Calculated effective electron mass and mean nearest-neighbour distance for crystals that contain tin

For 10 crystals that contain tin, we calculated the effective electron mass and mean nearest-neighbour distance with rev-vdW-DF2, running VASP. Here is what came out. The mean atomic mass needs no calculation, since the formula fixes it.

```
crystal            electron mass (mₑ)  mean nearest-neighbour distance (Å)  mean atomic mass (u)
Sn7PbO8 (Cm)                      0.4                               2.1650                    73
MgSn3O4 (Cm)                      0.4                               2.0965                    56
HfSn4Se10 (P-3m1)                 0.4                               2.7290                    96
CdSnS2 (P-6m2)                    0.2                               2.5590                    74
MgCdSn2O4 (P4mm)                  0.5                               2.1734                    55
GeSnSeS (Pmc2_1)                  0.3                               2.5735                    76
SnPb2Te2Se (P3m1)                 0.1                               3.1427                   145
CdSn3O4 (P4mm)                    1.0                               2.2302                    67
ZnSnO2 (Cm)                       0.6                               1.9952                    54
GeSnTeSe (Pmc2_1)                 0.2                               2.7275                    99
```

As a rough rule here, the larger the effective electron mass, the lower the mean atomic mass. A case that breaks the pattern is HfSn4Se10 next to CdSnS2. Its effective electron mass is larger, 0.4 mₑ compared with 0.2 mₑ, and still its mean atomic mass is higher, 96 u compared with 74 u. The effective electron mass ranges from 0.1 mₑ for SnPb2Te2Se up to 1.0 mₑ for CdSn3O4. The 5 crystals that contain oxygen have a mean effective electron mass of 0.6 mₑ, compared with 0.2 mₑ for the rest.